## Table of mean nearest-neighbour distance and band gap for crystals of space group I-42m

Calculations with TPSS in VASP 6.6.1 gave the mean nearest-neighbour distance and band gap shown here for 8 crystals of space group I-42m. Mean atomic masses are taken from the formulas, not from the calculations.

```
crystal     mean nearest-neighbour distance (Å)  band gap (eV)  mean atomic mass (u)
BeCdSn2As4                                 2.42           0.00                 82.32
BeCdPb2As4                                 2.45           0.00                104.44
GaIn3Se4                                   2.70           0.00                 91.26
MgZn3O4                                    1.98           1.35                 35.56
CaTi2PbO6                                  2.08           1.89                 43.90
Mg2AlAgSe4                                 2.49           1.94                 62.42
SrCaTi2O6                                  2.08           2.25                 31.94
Zr3HfO8                                    2.08           4.24                 48.35
```

For the 4 entries that contain oxygen, the mean band gap is 2.43 eV, compared with 0.48 eV for all other entries. A higher mean atomic mass mostly goes with a smaller band gap in this set. The tendency does not hold in every case. Compare Mg2AlAgSe4 and MgZn3O4: the former has the higher mean atomic mass (62.42 u against 35.56 u), but its band gap is larger (1.94 eV against 1.35 eV).